## Crystals that contain chromium: Fermi velocity and density

For 8 crystals that contain chromium, the table gives the Fermi velocity and density obtained from PBE calculations in VASP.

| crystal | structure | mean Fermi velocity (×10⁵ m/s) | density (g/cm³) |
|---|---|---|---|
| CrFeCN | P3m1 | 2.34 | 5.80 |
| CrTlS2 | R3m | 2.62 | 6.03 |
| TiCrCN | R3m | 2.78 | 5.60 |
| CrPdO2 | R-3m | 2.99 | 6.84 |
| CrWCN | R3m | 3.98 | 11.03 |
| CrMoC | P3m1 | 4.16 | 7.87 |
| CrRe2 | P-3m1 | 4.26 | 16.67 |
| CrMo2 | I4/mmm | 5.64 | 9.33 |

The highest density in the table belongs to CrRe2 (16.67 g/cm³), the lowest to TiCrCN (5.60 g/cm³). In general, a higher density goes with a higher Fermi velocity in this table. With a density of 5.80 g/cm³, CrFeCN exceeds TiCrCN (5.60 g/cm³) in this respect, yet the Fermi velocity of CrFeCN, 2.34 ×10⁵ m/s, is lower than that of TiCrCN, 2.78 ×10⁵ m/s.